For 10 crystals that contain nickel I calculated the elastic constant C44, elastic constant C12, shear modulus and Debye temperature with PET-MAD-S 1.6, running the calculations in UPET 0.3.1. The table lists the results.

| crystal | structure | C44 (GPa) | C12 (GPa) | shear modulus (GPa) | elastic Debye temperature (K) |
|---|---|---|---|---|---|
| Ni3Sn2P2 | R-3m | 52.7 | 78 | 35.5 | 296 |
| NiP2 | Pa-3 | 67.8 | 72 | 85.6 | 578 |
| Ni3Sn2Te2 | R-3m | 42.1 | 55 | 25.6 | 220 |
| Ni2SO | P4/mmm | 39.7 | 141 | 53.3 | 439 |
| Al2NiRu | Heusler | 132.9 | 129 | 110.5 | 562 |
| YNi2Si2 | I4/mmm | 96.6 | 58 | 72.9 | 475 |
| ZrNi | CsCl type | 13.8 | 104 | 18.0 | 205 |
| NiSi2 | fluorite | 96.6 | 119 | 85.7 | 590 |
| NiTe2 | Pa-3 | 32.4 | 52 | 33.9 | 246 |
| NiO | rock salt | 52.1 | 196 | 48.9 | 429 |

As a rule, the Debye temperature is higher where the shear modulus is higher, though not in every case. Compare Al2NiRu with NiP2. With 110.5 GPa against 85.6 GPa, Al2NiRu has a higher shear modulus, yet its Debye temperature of 562 K is lower than the 578 K of NiP2. The shear modulus is highest for Al2NiRu, at 110.5 GPa, and lowest for ZrNi, at 18.0 GPa.